## Calculated maximum atomic spin moment and maximum gap near the Fermi level for point defects in crystals that contain tantalum

Below are 9 point defects in crystals that contain tantalum. For each one, the table gives maximum atomic spin moment and maximum gap near the Fermi level. The values come from WC calculations in SIESTA 5.4.2. The structures used here come from an earlier relaxation with PBEsol.

| crystal | crystal structure | defect | max. spin moment of an atom (μB) | max. gap near the Fermi level (eV) |
|---|---|---|---|---|
| Ba2LaTaO6 | R-3 | Hf-doped, cell of 40 atoms | 0.120 | 3.587 |
| Li5TaO5 | C2/m | Li vacancy (site 1 of 3), cell of 32 atoms | 0.129 | 3.798 |
| LaTaO4 | P2_1/c | Ta vacancy, cell of 23 atoms | 0.368 | 2.387 |
| MgTa2O6 | Pmn2_1 | P-doped, cell of 36 atoms | 0.529 | 1.390 |
| Li2TaNbO6 | R3 | Mo-doped, cell of 40 atoms | 0.578 | 2.421 |
| CaZrTa2O8 | C2 | W-doped, cell of 24 atoms | 0.673 | 2.674 |
| TaBO4 | I4_1/amd | Mo-doped, cell of 36 atoms | 0.722 | 1.637 |
| LiTaO3 | R3c | Ta vacancy, cell of 39 atoms | 0.945 | 2.251 |
| TaFePb2O6 | Fm-3m | Zr-doped, cell of 40 atoms | 3.883 | 0.349 |

The largest maximum atomic spin moment in the table belongs to Zr-doped TaFePb2O6. The smallest belongs to Hf-doped Ba2LaTaO6. Compare maximum gap near the Fermi level and maximum atomic spin moment. In most cases, the crystal with the larger maximum gap near the Fermi level has the smaller maximum atomic spin moment. The tendency does not hold for W-doped CaZrTa2O8 and the Ta vacancy in LaTaO4. The maximum gap near the Fermi level is 2.674 eV for W-doped CaZrTa2O8 and 2.387 eV for the Ta vacancy in LaTaO4. The maximum atomic spin moment is 0.673 μB for W-doped CaZrTa2O8 and 0.368 μB for the Ta vacancy in LaTaO4, so larger for W-doped CaZrTa2O8. The same happens with the Ta vacancy in LiTaO3 and P-doped MgTa2O6. Here the Ta vacancy in LiTaO3 has a larger maximum gap near the Fermi level of 2.251 eV, while P-doped MgTa2O6 has 1.390 eV. Still, the maximum atomic spin moment of the Ta vacancy in LiTaO3 is larger: 0.945 μB, compared with 0.529 μB for P-doped MgTa2O6.